### A computational survey of elastic constant C13, minimum direct gap and elastic constant C11 in crystals of three elements

The table below summarises the elastic constant C13, minimum direct gap and elastic constant C11 of 8 crystals of three elements. All values were obtained from PBEsol calculations performed in VASP 6.6.1.

```
crystal   structure  C13 (GPa)  minimum direct gap (eV)  C11 (GPa)
Ca2SbI         P3m1      18.82                     1.87         44
SrMgSe2      P4/mmm      20.24                     0.89         93
Tl3SbTe3        R3m      22.54                     0.17         28
Zn5Te4Se        R3m      31.04                     0.68         91
BaSrF4       P4/nmm      47.11                     6.80        103
Cd3SeS2       I-4m2      52.32                     0.77         87
Si2GeC3        P3m1      59.03                     2.98        474
GaBN2         P-4m2     176.20                     3.49        530
```

Values of the elastic constant C11 range from 28 GPa for Tl3SbTe3 to 530 GPa for GaBN2. In broad terms, the elastic constant C11 tends to be higher where the minimum direct gap is larger. One exception is Ca2SbI relative to Zn5Te4Se. The minimum direct gap is 1.87 eV for Ca2SbI and 0.68 eV for Zn5Te4Se, but the elastic constant C11 of Ca2SbI, 44 GPa, is lower than the 91 GPa of Zn5Te4Se.